Here we compare 12 point defects in crystals that contain silicon by their gap between filled and empty levels and outward shift of the neighbours. All values come from calculations with r2SCAN in the unnamed plane-wave code.

```
crystal   crystal structure                                                                         defect  gap between filled and empty levels (eV)  mean outward shift of neighbours (Å)
Si2Ge3Sn                 Cm                                     Si vacancy (site 1 of 3), cell of 35 atoms                                      0.00                                 -0.24
TiPtSi                 Pnma                                            Pt-on-Ti antisite, cell of 24 atoms                                      0.00                                  0.01
Si15Ge                   Cm                                    Si vacancy (site 3 of 15), cell of 47 atoms                                      0.00                                 -0.01
Si3Ge4Sn              P-4m2                                     Si vacancy (site 2 of 2), cell of 31 atoms                                      0.00                                 -0.13
MoSi2                P6_222                                                   Si vacancy, cell of 26 atoms                                      0.00                                 -0.04
SiGe4                  Imm2                                     Ge vacancy (site 3 of 5), cell of 29 atoms                                      0.00                                 -0.46
Si3Ge                  P3m1                           Si vacancy (next to 1 Ge and 3 Si), cell of 71 atoms                                      0.00                                 -0.11
SiGe6Sn5               P31m                                     Ge vacancy (site 1 of 3), cell of 35 atoms                                      0.00                                 -0.21
YTaSi2O8              I-4m2                              Ta-on-Si antisite (site 2 of 2), cell of 36 atoms                                      0.07                                  0.17
SiSn            zinc blende                                            Si-on-Sn antisite, cell of 32 atoms                                      0.67                                 -0.19
SiS2                  I-42d                                             S-on-Si antisite, cell of 24 atoms                                      1.05                                  0.13
SiC                wurtzite  C-on-Si antisite, −0.75% biaxial strain in the (0001) plane, cell of 48 atoms                                      2.58                                 -0.20
```

We find no clear pattern between the outward shift of the neighbours and the gap between filled and empty levels in these crystals. If we average over the 6 crystals that contain germanium, we obtain an outward shift of the neighbours of -0.19 Å. The remaining crystals give -0.02 Å.